Band gap and effective hole mass calculated for crystals of three elements

For 12 crystals of three elements, the band gap and effective hole mass were calculated with PBE+D3, using SIESTA. The results are given in the table below. The crystal structures had been relaxed with PBE before these calculations were run.

```
crystal           band gap (eV)  hole mass (mₑ)
Si3SnO8 (Imm2)             2.86            1.43
InB2P3 (R3)                0.53            0.35
SnSiO4 (P-42_1m)           1.53            1.63
Al5As4P (R3m)              1.47            0.26
Mg4CdO5 (Immm)             2.21            1.87
Al5Sb2As3 (C2)             1.36            0.24
Sn2Bi2O7 (Fd-3m)           2.73            3.37
AlGaO3 (R3c)               3.56            1.54
Mg3B2Se6 (Pnnm)            1.37            0.99
Al5InP6 (P31m)             1.87            0.40
Mg3B2S6 (Pnnm)             1.74            1.21
Ga3In4P7 (R3m)             0.61            0.15
```

At the upper end of the band gap values is AlGaO3, with 3.56 eV. At the lower end is InB2P3, with 0.53 eV. The effective hole mass and the band gap mostly move in the same direction. A crystal with a larger effective hole mass usually also has a larger band gap.

Compare InB2P3 and Al5Sb2As3: the effective hole mass is larger for InB2P3 (0.35 mₑ as opposed to 0.24 mₑ), yet the band gap of InB2P3 is smaller, at 0.53 eV against 1.36 eV. The same departure from the tendency is seen for SnSiO4 relative to Si3SnO8. SnSiO4 has a larger effective hole mass, 1.63 mₑ as opposed to 1.43 mₑ. Its band gap is nevertheless smaller, at 1.53 eV compared with 2.86 eV for Si3SnO8. The 5 crystals that contain oxygen have a mean band gap of 2.58 eV. For the others, the mean is 1.28 eV.